Computed shear modulus and lattice parameter a for crystals with the Heusler structure

Calculated with r2SCAN in GPAW, the shear modulus and lattice parameter a of 12 crystals with the Heusler structure are summarized in the following table.

```
crystal  shear modulus (GPa)  a (Å)
LiCo2Si                  134   5.43
LiGa2Ni                   56   5.85
LiRu2W                    92   6.02
LiPd2Ge                   30   6.04
LiGa2Pt                   36   6.11
NbAlRu2                  133   6.16
MnPd2Sb                   16   6.46
Hf2CoPd                   50   6.50
Li2TlPb                   12   7.00
Ca2LiGa                   24   7.49
Ca2LiTl                   22   7.69
Ca2LiIn                   22   7.72
```

The lattice parameter a ranges from 5.43 Å for LiCo2Si to 7.72 Å for Ca2LiIn. A larger lattice parameter a mostly goes together with a lower shear modulus. Exceptions do occur. Ca2LiGa has a larger lattice parameter a than MnPd2Sb (7.49 Å against 6.46 Å), yet its shear modulus is higher (24 GPa against 16 GPa).